## A table of computed effective hole mass and mean nearest-neighbour distance for crystals that contain cadmium

This table gives computed effective hole mass and mean nearest-neighbour distance for 9 crystals that contain cadmium. The calculations used PBEsol as implemented in VASP. We list the mean atomic mass for reference. It derives from the formula, not from the calculations.

| crystal | hole mass (mₑ) | mean nearest-neighbour distance (Å) | mean atomic mass (u) |
|---|---|---|---|
| V2ZnCdO7 (C2/m) | 2.3 | 1.789 | 35.6 |
| Mg3CdSe2S2 (Pm) | 0.6 | 2.496 | 50.9 |
| Be3CdSeS3 (Amm2) | 0.4 | 2.199 | 39.3 |
| ZnInCdCuS4 (I-4) | 0.3 | 2.346 | 60.5 |
| Zn6Cd6TeSe2S9 (P31m) | 0.3 | 2.396 | 68.4 |
| Cd6SeS5 (Cm) | 0.3 | 2.532 | 76.1 |
| MgCd5Se3S3 (P3m1) | 0.3 | 2.545 | 76.6 |
| MgCd4HgSe3S3 (Cm) | 0.2 | 2.537 | 84.0 |
| SrCdSn2P4 (I-4) | 0.2 | 2.569 | 70.2 |

A higher mean atomic mass usually goes with a larger mean nearest-neighbour distance in this set. Compare MgCd4HgSe3S3 with SrCdSn2P4. The mean atomic mass is higher for MgCd4HgSe3S3 (84.0 u against 70.2 u). The mean nearest-neighbour distance is smaller for MgCd4HgSe3S3 (2.537 Å against 2.569 Å). At 2.569 Å, SrCdSn2P4 shows the largest mean nearest-neighbour distance of the set. V2ZnCdO7 shows the smallest, with 1.789 Å.

Calculations of this kind do not establish that each crystal can be made. Some of these crystals exist only on paper.